### Net spin moments per atom of crystals that contain niobium

Below are 10 crystals that contain niobium. We calculated their net spin moments per atom with HSEsol, using VASP. The crystal structures were relaxed beforehand with another method, r2SCAN. The column with mean atomic mass is not a result of the calculations. It follows directly from the formula.

```
crystal    structure  mean atomic mass (u)  net moment per atom (μB)
TiNbO4         I-4m2                 34.13                     0.121
NbVO4           Cmmm                 34.64                     0.333
NbCrO4         I-4m2                 34.82                     0.499
Nb3MoO8         Cmmm                 41.89                     0.250
Sr2NbFeO6     P4/mmm                 42.00                     0.500
ZrHfNbVO8        I-4                 45.13                     0.167
Nb2VWO8         Cmm2                 45.72                     0.243
Ba2NbFeO6     P4/mmm                 51.94                     0.500
Lu2TiNbO7         Cm                 54.79                     0.091
NbFePb2O6     P4/mmm                 65.91                     0.500
```

NbCrO4 and Ba2NbFeO6 have almost the same net spin moment per atom, 0.499 μB and 0.500 μB. Their mean atomic mass differs clearly: 34.82 u for NbCrO4, 51.94 u for Ba2NbFeO6. We find no clear link between net spin moment per atom and mean atomic mass in this data. Of the crystals listed, 3 contain iron. Their net spin moment per atom averages 0.500 μB, against 0.243 μB for the others.